**A table of outward shift of the neighbours and defect formation energy for silicon vacancies**

What we had here were 9 silicon vacancies, and for each of them we calculated the outward shift of the neighbours and defect formation energy with r2SCAN, using GPAW 26.7.0.

| crystal | crystal structure | defect | mean outward shift of neighbours (Å) | defect formation energy (eV) |
|---|---|---|---|---|
| SiC | P6_3mc | Si vacancy (site 3 of 3), cell of 47 atoms | 0.26 | 7.26 |
| Si3SnO8 | Cmmm | Si vacancy (site 1 of 2), cell of 23 atoms | 0.15 | 13.96 |
| RhSi | P2_13 | Si vacancy, cell of 31 atoms | 0.04 | 1.79 |
| Si3Ge | Pm | Si vacancy (site 1 of 9), cell of 23 atoms | −0.04 | 3.37 |
| SiP2 | Pa-3 | Si vacancy, cell of 23 atoms | −0.06 | 3.00 |
| Si | Cmcm | Si vacancy (site 2 of 3), cell of 35 atoms | −0.08 | 4.19 |
| Si15Ge | Amm2 | Si vacancy (site 7 of 8), cell of 31 atoms | −0.10 | 3.74 |
| SiGe | P-6m2 | Si vacancy, cell of 35 atoms | −0.17 | 3.04 |
| Si3GeO8 | C2 | Si vacancy (site 1 of 2), cell of 23 atoms | −0.25 | 15.78 |

Knowing the outward shift of the neighbours of a crystal in this set told us little about its defect formation energy. For defect formation energy, the range ran from 1.79 eV for the Si vacancy in RhSi up to 15.78 eV for the Si vacancy in Si3GeO8. Each defect was neutral, and its energy counted atoms as exchanged with the pure elements.